**Crystals that contain zinc: Poisson's ratio and formation energy**

For 16 crystals that contain zinc we give the Poisson's ratio and formation energy. All values were computed with PBEsol using VASP 6.6.1.

```
crystal     structure  Poisson's ratio  formation energy (eV/atom)
NaZn3      Cu3Au type            0.322                        0.17
ZnAg6Sn          Pmm2            0.381                       −0.03
TiZn        CsCl type            0.307                       −0.21
HgZnTe2           R3m            0.327                       −0.25
Y6ZnGaC2        Fm-3m            0.237                       −0.38
NaZnAs         P4/nmm            0.267                       −0.40
ZnAl2Te4        P-42m            0.260                       −0.40
Ac2ZnGe       Heusler            0.312                       −0.42
Zn4Te3Se         Amm2            0.299                       −0.45
Zn3SeS2          Imm2            0.310                       −0.76
Zn2AlAgS4       I-42m            0.339                       −0.78
Zn3CdO4         I-42m            0.390                       −1.35
CaZn3O4          R-3m            0.341                       −1.76
CaZn3O4          P3m1            0.424                       −1.78
CaZnO2       I4_1/amd            0.297                       −2.20
LiZnF3           Pnma            0.318                       −2.54
```

Of all the entries, CaZn3O4 (P3m1) has the highest Poisson's ratio, at 0.424. The lowest is that of Y6ZnGaC2, at 0.237. Across this table, the formation energy gives no clear guide to the Poisson's ratio. Averaged over the 4 crystals that contain oxygen, the Poisson's ratio is 0.363, against 0.307 for the rest. Compare CaZn3O4 (R-3m) and CaZn3O4 (P3m1): the formation energy is −1.76 eV/atom and −1.78 eV/atom, practically the same, but the Poisson's ratio is 0.341 and 0.424.